Calculated density of states near the Fermi level, change in volume per atom and distance to the site's neighbours of point defects in crystals that contain tantalum

Using VASP at the r2SCAN level, we have calculated the density of states near the Fermi level, change in volume per atom and distance to the site's neighbours of 10 point defects in crystals that contain tantalum. The results are collected in the table below.

| crystal | crystal structure | defect | DOS within 0.4 eV of the Fermi level (states/eV per atom) | change in volume (%) | mean distance to neighbours (Å) |
|---|---|---|---|---|---|
| Ta3WMo2 | Amm2 | 12.5% Ag | 0.735 | 0.4 | 2.982 |
| Ta | bcc | 1.85% Hf | 1.282 | 0.3 | 2.934 |
| Ti3TaSi4 | Pmmm | Zr-doped, cell of 32 atoms | 0.542 | 1.7 | 2.868 |
| YTaSi2 | Pmc2_1 | 12.5% Hf | 0.310 | 0.9 | 2.822 |
| TaSi2 | P6_422 | Zr-doped, cell of 27 atoms | 0.268 | 1.4 | 2.741 |
| TaSiAs | P4/nmm | Mn-doped, cell of 24 atoms | 0.231 | -0.5 | 2.665 |
| HfTaC2 | P4/mmm | F-doped, cell of 32 atoms | 0.267 | 1.3 | 2.474 |
| HfTa2C3 | I4/mmm | Mo-doped, cell of 30 atoms | 0.288 | -1.1 | 2.249 |
| TaNbC | P3m1 | 11.1% V | 0.309 | -1.2 | 2.112 |
| TaVN2 | Cm | 8.33% C | 0.175 | 0.3 | 2.083 |

On the whole, the data show a positive tendency, with a higher density of states near the Fermi level mostly found alongside a larger distance to the site's neighbours. Mn-doped TaSiAs and TaNbC with 11.1% V run counter to this tendency. The distance to the site's neighbours of Mn-doped TaSiAs (2.665 Å) exceeds that of TaNbC with 11.1% V (2.112 Å), whereas the density of states near the Fermi level of Mn-doped TaSiAs (0.231 states/eV per atom) is lower than that of TaNbC with 11.1% V (0.309 states/eV per atom).